Density and transverse speed of sound of crystals that contain nitrogen

Listed below are 10 crystals that contain nitrogen together with their density and transverse speed of sound. All values were obtained from SevenNet-0 calculations performed in SevenNet.

```
crystal	structure	density (g/cm³)	transverse speed of sound (km/s)
CrW3C2N2	Fmm2	13.48	2.4
WMo2N3	P-3m1	11.28	3.4
TaNb3N4	C2	9.68	3.9
Zr2SN	P4/mmm	6.38	2.8
CdGeN2	P2_1/c	6.12	2.6
AlGa3In2N6	P1	5.95	3.6
GaN	zinc blende	5.92	3.8
Si2GeSn3N8	Pm	5.09	3.0
Sc8AlGaN10	P-1	4.49	4.9
Zr2N2O	I4/mmm	4.11	2.6
```

The density ranges from 4.11 g/cm³ for Zr2N2O to 13.48 g/cm³ for CrW3C2N2. In this table, the density and the transverse speed of sound show no clear relation.